The table lists the calculated formation energy, mean nearest-neighbour distance and density of states near the Fermi level of 18 crystals that contain selenium, obtained at the rev-vdW-DF2 level with CP2K 2026.2.

```json
[
  {"crystal": "AlBSeC", "structure": "P3m1", "formation energy (eV/atom)": 0.261, "mean nearest-neighbour distance (Å)": 2.070, "DOS within 0.2 eV of the Fermi level (states/eV per atom)": 0.25},
  {"crystal": "NbReSe3S", "structure": "P3m1", "formation energy (eV/atom)": -0.555, "mean nearest-neighbour distance (Å)": 2.533, "DOS within 0.2 eV of the Fermi level (states/eV per atom)": 0.78},
  {"crystal": "ReSnSeS3", "structure": "P3m1", "formation energy (eV/atom)": -0.171, "mean nearest-neighbour distance (Å)": 2.548, "DOS within 0.2 eV of the Fermi level (states/eV per atom)": 0.43},
  {"crystal": "TaPtSe4", "structure": "C2/m", "formation energy (eV/atom)": -0.480, "mean nearest-neighbour distance (Å)": 2.577, "DOS within 0.2 eV of the Fermi level (states/eV per atom)": 0.55},
  {"crystal": "ZrWSe4", "structure": "P3m1", "formation energy (eV/atom)": -0.750, "mean nearest-neighbour distance (Å)": 2.635, "DOS within 0.2 eV of the Fermi level (states/eV per atom)": 0.35},
  {"crystal": "TiMoTe2Se2", "structure": "P3m1", "formation energy (eV/atom)": -0.599, "mean nearest-neighbour distance (Å)": 2.635, "DOS within 0.2 eV of the Fermi level (states/eV per atom)": 0.36},
  {"crystal": "NbPtTe2Se2", "structure": "Pm", "formation energy (eV/atom)": -0.388, "mean nearest-neighbour distance (Å)": 2.645, "DOS within 0.2 eV of the Fermi level (states/eV per atom)": 0.65},
  {"crystal": "NbSnSe4", "structure": "C2/m", "formation energy (eV/atom)": -0.508, "mean nearest-neighbour distance (Å)": 2.652, "DOS within 0.2 eV of the Fermi level (states/eV per atom)": 0.44},
  {"crystal": "Hf2TeSe2S", "structure": "P3m1", "formation energy (eV/atom)": -1.364, "mean nearest-neighbour distance (Å)": 2.666, "DOS within 0.2 eV of the Fermi level (states/eV per atom)": 0.16},
  {"crystal": "HfPtTe2Se2", "structure": "P2/m", "formation energy (eV/atom)": -0.667, "mean nearest-neighbour distance (Å)": 2.671, "DOS within 0.2 eV of the Fermi level (states/eV per atom)": 0.27},
  {"crystal": "HfMoTe2Se2", "structure": "P2/m", "formation energy (eV/atom)": -0.640, "mean nearest-neighbour distance (Å)": 2.682, "DOS within 0.2 eV of the Fermi level (states/eV per atom)": 0.67},
  {"crystal": "TaCdSe2", "structure": "P-6m2", "formation energy (eV/atom)": -0.595, "mean nearest-neighbour distance (Å)": 2.700, "DOS within 0.2 eV of the Fermi level (states/eV per atom)": 0.60},
  {"crystal": "MgSnTeSe", "structure": "P-6m2", "formation energy (eV/atom)": -0.407, "mean nearest-neighbour distance (Å)": 2.762, "DOS within 0.2 eV of the Fermi level (states/eV per atom)": 0.58},
  {"crystal": "GeSnTeSe", "structure": "P-6m2", "formation energy (eV/atom)": -0.166, "mean nearest-neighbour distance (Å)": 2.788, "DOS within 0.2 eV of the Fermi level (states/eV per atom)": 0.07},
  {"crystal": "HgSnTeSe", "structure": "P-6m2", "formation energy (eV/atom)": -0.052, "mean nearest-neighbour distance (Å)": 2.810, "DOS within 0.2 eV of the Fermi level (states/eV per atom)": 0.40},
  {"crystal": "YSe", "structure": "rock salt", "formation energy (eV/atom)": -1.853, "mean nearest-neighbour distance (Å)": 2.873, "DOS within 0.2 eV of the Fermi level (states/eV per atom)": 0.49},
  {"crystal": "Cd3SnTe2Se2", "structure": "P4mm", "formation energy (eV/atom)": -0.428, "mean nearest-neighbour distance (Å)": 2.911, "DOS within 0.2 eV of the Fermi level (states/eV per atom)": 0.25},
  {"crystal": "BiSbTe2Se", "structure": "Imm2", "formation energy (eV/atom)": -0.086, "mean nearest-neighbour distance (Å)": 3.095, "DOS within 0.2 eV of the Fermi level (states/eV per atom)": 0.63}
]
```

In this table, the mean nearest-neighbour distance and the density of states near the Fermi level showed no clear relation to each other.